# Calculated band gap, ionisation energy and electron affinity for films that contain magnesium

For 10 films that contain magnesium, r2SCAN+D3(BJ) calculations in VASP yield the band gap, ionisation energy and electron affinity shown in the table. Before these runs, PBEsol relaxes each crystal structure.

\begin{tabular}{lrrrrr}
\hline
crystal & crystal structure & film & band gap (eV) & ionisation energy (eV) & electron affinity (eV) \\
\hline
CaMgSi(001) & Pnma & 16.5 Å & 0.237 & 2.6 & 2.38 \\
YbMg2Sb2(0001) & P-3m1 & 7.4 Å & 1.797 & 4.0 & 2.25 \\
Mg2Si2SeO5(100) & – & 12 Å, Se at the surface & 1.237 & 4.2 & 2.92 \\
Mg3Te2S(11-20) & P-3m1 & 10.0 Å & 1.020 & 4.9 & 3.83 \\
MgSnN2(11-20) & R3m & 5.1 Å & 0.328 & 5.1 & 4.77 \\
MgS(110) & rock salt & 11.0 Å & 2.340 & 5.3 & 2.96 \\
MgO(10-10) & wurtzite & 14.3 Å & 3.510 & 5.7 & 2.16 \\
MgZnO2(001) & – & 12 Å, Zn at the surface & 1.705 & 6.0 & 4.28 \\
Mg2Si2SO5(100) & – & 12 Å, S at the surface & 3.076 & 6.1 & 3.05 \\
MgSiO3(100) & – & 12 Å, O at the surface & 5.319 & 8.1 & 2.76 \\
\hline
\end{tabular}

Crystals with a higher ionisation energy mostly have a larger band gap as well. The trend fails for MgSnN2(11-20) against YbMg2Sb2(0001): MgSnN2(11-20) leads in ionisation energy (5.1 eV against 4.0 eV), but its band gap is smaller (0.328 eV against 1.797 eV). At 8.1 eV, the ionisation energy of MgSiO3(100) is the highest in the set. CaMgSi(001) has the lowest, 2.6 eV.